The table lists the distance to the site's neighbours and change in volume per atom of 15 point defects in crystals that contain hafnium, all calculated with PBEsol in the unnamed code.

| crystal | crystal structure | defect | mean distance to neighbours (Å) | change in volume (%) |
|---|---|---|---|---|
| La2MgHfO6 | P2_1/c | 4.17% N | 2.3105 | 0.454 |
| HfWO5 | Pm | 5% N | 2.0598 | 1.130 |
| HfSiC2 | P6_3mc | 6.25% As, +0.8% biaxial strain in the (0001) plane | 2.4437 | 2.561 |
| HfMoN2 | P-6m2 | Cr-doped, cell of 36 atoms | 2.2078 | -0.179 |
| Zr3HfO8 | I-42m | Ta-doped, cell of 48 atoms | 1.9842 | -0.339 |
| Na2HfZnO4 | C2/m | 16.7% La | 2.3417 | 2.721 |
| Hf2Ti5N7 | C2/m | Bi-doped, cell of 28 atoms | 2.3368 | 4.832 |
| Hf4TiC2N3 | R3m | Ta-doped, cell of 30 atoms | 2.2494 | -0.883 |
| Hf2Ta3C5 | R-3m | 6.67% N | 2.2882 | -0.258 |
| HfNbC2 | P4/mmm | Y-doped, cell of 32 atoms | 2.3312 | 1.333 |
| Hf4TiC5 | R-3m | Sc-doped, cell of 30 atoms | 2.3063 | -0.084 |
| Hf3N2O3 | Cmcm | 25% C | 2.1658 | 0.827 |
| Hf4Nb2CN5 | P3m1 | 25% Sn | 2.7739 | 5.215 |
| Hf8C5 | R-3m | 12.5% Ta | 2.1586 | -1.783 |
| BaHfN2 | P4/nmm | Ge-doped, cell of 32 atoms | 2.5480 | 4.088 |

The change in volume per atom and the distance to the site's neighbours broadly go together: crystals whose change in volume per atom is larger mostly have a larger distance to the site's neighbours. HfWO5 with 5% N and Hf2Ta3C5 with 6.67% N do not fit the pattern. With 1.130 %, HfWO5 with 5% N has a larger change in volume per atom than Hf2Ta3C5 with 6.67% N with -0.258 %, yet the distance to the site's neighbours of HfWO5 with 5% N (2.0598 Å) is smaller than that of Hf2Ta3C5 with 6.67% N (2.2882 Å). The change in volume per atom ranges from -1.783 % for Hf8C5 with 12.5% Ta to 5.215 % for Hf4Nb2CN5 with 25% Sn.